### Films that contain mercury: band gap and ionisation energy

Below are 10 films that contain mercury with their band gap and ionisation energy. We computed them with r2SCAN, using VASP 6.6.1. Geometries were taken from an earlier relaxation with PBE.

| crystal | crystal structure | film | band gap (eV) | ionisation energy (eV) |
|---|---|---|---|---|
| Na2HgO2(110) | I4/mmm | 9.8 Å | 2.2 | 5.052 |
| Cd2HgSeS2(11-20) | P3m1 | 4.3 Å | 2.0 | 6.012 |
| Cd3Hg2Te4Se(100) | I-4m2 | 4.6 Å | 1.7 | 5.474 |
| HgCdSe2(11-20) | P3m1 | 6.6 Å | 1.6 | 5.953 |
| MgZn2HgO4(11-20) | P3m1 | 5.0 Å | 1.5 | 5.859 |
| Zn2Hg3Te4Se(010) | Cm | 9.0 Å | 1.2 | 5.369 |
| Hg2TeSe(11-20) | P3m1 | 9.1 Å | 0.9 | 5.519 |
| Hg3TeSe2(110) | – | 7 Å, Se at the surface | 0.7 | 5.584 |
| HgTe(110) | zinc blende | 11.8 Å | 0.6 | 5.119 |
| HgSe(110) | zinc blende | 19.9 Å | 0.2 | 5.509 |

We see no clear link between the ionisation energy and the band gap here. Of all crystals here, Na2HgO2(110) has the largest band gap (2.2 eV) and HgSe(110) the smallest band gap (0.2 eV). Cd3Hg2Te4Se(100) and HgSe(110) match closely in ionisation energy, at 5.474 eV and 5.509 eV. In band gap they differ clearly, at 1.7 eV and 0.2 eV.